Overview of band gaps in crystals of space group P-43m

This page collects the band gaps of 12 crystals of space group P-43m, as calculated with revPBE in FLEUR. The crystal structures were relaxed beforehand with PBE. The mean atomic mass depends only on the formula, so it is not an outcome of the calculations.

| crystal | band gap (eV) | mean atomic mass (u) |
|---|---|---|
| In4Sb3P | 0.0 | 107 |
| In4Sb3As | 0.0 | 112 |
| Ge5C3 | 0.0 | 50 |
| Zn4Te3O | 0.0 | 83 |
| Si3Ge5 | 0.3 | 56 |
| Ga3InN4 | 0.9 | 48 |
| Zn4S3O | 1.2 | 47 |
| Zn4Se3S | 1.4 | 66 |
| Zn4SeS3 | 1.9 | 55 |
| Sc3InN4 | 2.2 | 38 |
| Al3InN4 | 2.4 | 31 |
| InB3N4 | 3.4 | 25 |

A larger band gap tends to go with a lower mean atomic mass, although not in every case. One exception is Zn4Se3S against Ge5C3: Zn4Se3S has the larger band gap (1.4 eV against 0.0 eV), yet its mean atomic mass is higher, at 66 u compared with 50 u. Averaged over the 4 entries that contain nitrogen, the band gap comes to 2.2 eV, against 0.6 eV for the remaining crystals.